The outward shift of the neighbours and defect formation energy of 9 point defects in crystals that contain germanium were computed at the PET-OMat-S level with UPET 0.3.1. The table below gives the results.

```
crystal     crystal structure                                                 defect  mean outward shift of neighbours (Å)  defect formation energy (eV)
SiGe3C4                    Cm       Ge-on-C antisite (site 2 of 4), cell of 32 atoms                                  0.22                         3.593
SiGe                       Pm             Ge vacancy (site 3 of 4), cell of 31 atoms                                 -0.30                         2.913
W4Si5Ge3                 Amm2    W vacancy (next to 6 Ge and 4 Si), cell of 23 atoms                                 -0.02                         2.571
SiGe15                   P3m1           Ge vacancy (site 10 of 15), cell of 47 atoms                                 -0.33                         2.368
Ge                   P6_3/mmc             Ge vacancy (site 1 of 2), cell of 31 atoms                                 -0.17                         2.358
Si2Ge3SnN8                R3m      Sn-on-Si antisite (4-fold site), cell of 28 atoms                                  0.18                         2.177
Si7Ge2C                    Cm   Ge vacancy (next to 2 Ge and 2 Si), cell of 29 atoms                                 -0.36                         1.778
Mg5Ge                     R32  Mg vacancy (next to 2 Ge and 10 Mg), cell of 23 atoms                                 -0.04                         0.615
SiGe2                    Imma                    Ge-on-Si antisite, cell of 30 atoms                                  0.05                         0.025
```

In this set, the defect formation energy did not follow the outward shift of the neighbours in any clear way. The largest outward shift of the neighbours in the table belonged to the Ge-on-C antisite in SiGe3C4 (0.22 Å), the smallest to the Ge vacancy in Si7Ge2C (-0.36 Å).

Defect energies were given for neutral defects, with atoms exchanged against the pure elements.